Poisson's ratio and elastic constant C44 for a set of crystals that contain nitrogen

For 19 crystals that contain nitrogen, the Poisson's ratio and elastic constant C44 given here were calculated with PET-OMat-S+D3(BJ), using UPET.

```
crystal,structure,Poisson's ratio,C44 (GPa)
YScN2,I4_1/amd,0.19,132.46
YScAlN3,P3m1,0.25,123.71
YAlGa2N4,I-4,0.33,80.00
Hf2CN4,P-3m1,0.41,16.16
Sc5InN6,P4/mmm,0.21,140.60
BN,wurtzite,0.12,329.47
Ti3Si3N8,R-3m,0.32,73.57
YInN2,I4_1/amd,0.25,108.79
Sc3In2N5,R-3m,0.25,96.45
ScAlIn2N4,R3m,0.25,106.06
GaAlN2,P3m1,0.24,100.12
Sr3NCl3,Pm-3m,0.23,21.51
YScIn2N4,P4mm,0.24,116.64
SiGe5N8,R-3m,0.18,161.13
YScInN3,P3m1,0.26,86.00
ScInN2,R3m,0.34,35.48
Y2Sc2InN5,R3m,0.24,104.76
YScGaN3,P3m1,0.32,74.00
YScIn2N4,R3m,0.25,90.81
```

For most pairs of crystals in the table, the one with the higher elastic constant C44 has the lower Poisson's ratio. One departure from this pattern concerns YScAlN3 and Sr3NCl3. The elastic constant C44 of YScAlN3 is higher (123.71 GPa against 21.51 GPa), while its Poisson's ratio is higher (0.25 against 0.23). Going down the group in the series YScAlN3 123.71 GPa, YScGaN3 74.00 GPa, YScInN3 86.00 GPa, the elastic constant C44 neither rises nor falls consistently. Whether each of these crystals can actually be synthesized is not shown by such calculations. Some are known only as hypothetical structures.